The following table collects calculated values of the minimum direct gap and volume per atom for 10 crystals of space group P3m1. Each value was obtained with RPBE, as implemented in SIESTA. Such calculations do not establish that the crystals can be made. Some of them have been described only on paper.

\begin{tabular}{lrr}
\hline
crystal & minimum direct gap (eV) & volume per atom (Å³) \\
\hline
AlBN2 & 5.0 & 8.428 \\
Ba2SrTi3O9 & 2.8 & 13.622 \\
AlBP2 & 1.3 & 16.534 \\
Zn3Be3Se5S & 2.1 & 20.319 \\
Ga3AlAs4 & 0.3 & 24.994 \\
MgCdS2 & 2.1 & 25.357 \\
ZnCd3Se2S2 & 0.9 & 27.113 \\
MgCdSe2 & 1.5 & 29.371 \\
Cd3SnSe2S2 & 1.0 & 30.704 \\
Al2GaSb3 & 0.4 & 31.233 \\
\hline
\end{tabular}

The volume per atom ranges from 8.428 Å³ for AlBN2 to 31.233 Å³ for Al2GaSb3. In general, the minimum direct gap falls as the volume per atom rises, though not in every case. MgCdSe2 and Ga3AlAs4 run against this tendency. MgCdSe2 has the larger volume per atom (29.371 Å³ against 24.994 Å³), yet its minimum direct gap is larger (1.5 eV against 0.3 eV). MgCdS2 and AlBP2 form a second exception. MgCdS2 has the larger volume per atom of the two, at 25.357 Å³ against 16.534 Å³. Its minimum direct gap, however, is larger than that of AlBP2, at 2.1 eV against 1.3 eV. Averaged over the 4 crystals that contain cadmium, the volume per atom is 28.136 Å³. The remaining crystals average 19.188 Å³.